For 9 crystals of space group Imm2 that contain nitrogen the volume per atom, band gap and density were computed with LDA, using GPAW 26.7.0, and the results are listed below. The average atomic mass is just a consequence of the composition, so it is not an output of the calculations.

| crystal | mean atomic mass (u) | volume per atom (Å³) | band gap (eV) | density (g/cm³) |
|---|---|---|---|---|
| Si3Ge3N8 | 30 | 8.979 | 2.12 | 5.47 |
| ScAlGaN3 | 31 | 9.492 | 1.56 | 5.36 |
| YScBN3 | 31 | 11.223 | 0.83 | 4.60 |
| YScAlN3 | 34 | 11.118 | 0.42 | 5.05 |
| Ge2N2O | 38 | 13.604 | 2.75 | 4.62 |
| Ga4PN3 | 44 | 13.300 | 0.21 | 5.49 |
| YScInN3 | 48 | 12.315 | 1.10 | 6.53 |
| TaNbN2 | 75 | 10.394 | 0.40 | 12.06 |
| In3As2N | 85 | 22.393 | 0.00 | 6.28 |

- If you compare mean atomic masses and densities, the crystals with the higher mean atomic masses mostly also have the higher densities.
- The trend does not hold everywhere. Ge2N2O has a higher mean atomic mass than Si3Ge3N8 (38 u vs. 30 u), and still its density (4.62 g/cm³) is lower than that of Si3Ge3N8 (5.47 g/cm³).
- Ge2N2O ends up less dense even though its atoms weigh more on average. They are simply spread out more, with a volume per atom of 13.604 Å³ against 8.979 Å³ for Si3Ge3N8. Because density is mean atomic mass over volume per atom, this is enough to put Ge2N2O below Si3Ge3N8.
- At the top end of the density column sits TaNbN2 with 12.06 g/cm³. At the bottom end sits YScBN3 with 4.60 g/cm³.

With LDA, volumes usually come out a little smaller than measured, so the densities end up slightly high.